Films that contain silicon and their calculated mean nearest-neighbour distance and surface energy

Listed below are the calculated mean nearest-neighbour distance and surface energy of 12 films that contain silicon. All values come from PET-OMat-S calculations carried out in UPET 0.3.1.

\begin{tabular}{lrrrr}
\hline
crystal & crystal structure & film & mean nearest-neighbour distance (Å) & surface energy (J/m²) \\
\hline
HfCoSi(110) & half-Heusler & 10.1 Å & 2.412 & 1.592 \\
ZnSiSb2(11-20) & P3m1 & 4.3 Å & 2.539 & 0.329 \\
ZrPtSi2(010) & Pmc2\_1 & 13.8 Å & 2.543 & 2.105 \\
HfPtSi(010) & Pnma & 7.7 Å & 2.528 & 2.134 \\
Ni2SiGe(100) & P2\_1 & 9.3 Å & 2.347 & 0.557 \\
SiGeC(010) & Imm2 & 5.1 Å & 2.014 & 1.520 \\
TiNbSi2(010) & Immm & 8.9 Å & 2.595 & 1.101 \\
Si2GeN4(010) & P2\_1/m & 4.4 Å & 1.705 & 2.506 \\
NiPdSiGe(100) & Pmn2\_1 & 6.7 Å & 2.333 & 1.191 \\
IrRuSi4(11-20) & R-3m & 6.0 Å & 2.407 & 1.259 \\
CrCoSi2(001) & P2\_1 & 4.5 Å & 2.336 & 2.084 \\
YIr2Si2(100) & I4/mmm & 6.0 Å & 2.508 & 1.982 \\
\hline
\end{tabular}

The mean nearest-neighbour distance ranges from 1.705 Å for Si2GeN4(010) to 2.595 Å for TiNbSi2(010). No clear connection between the surface energy and the mean nearest-neighbour distance can be seen among these crystals.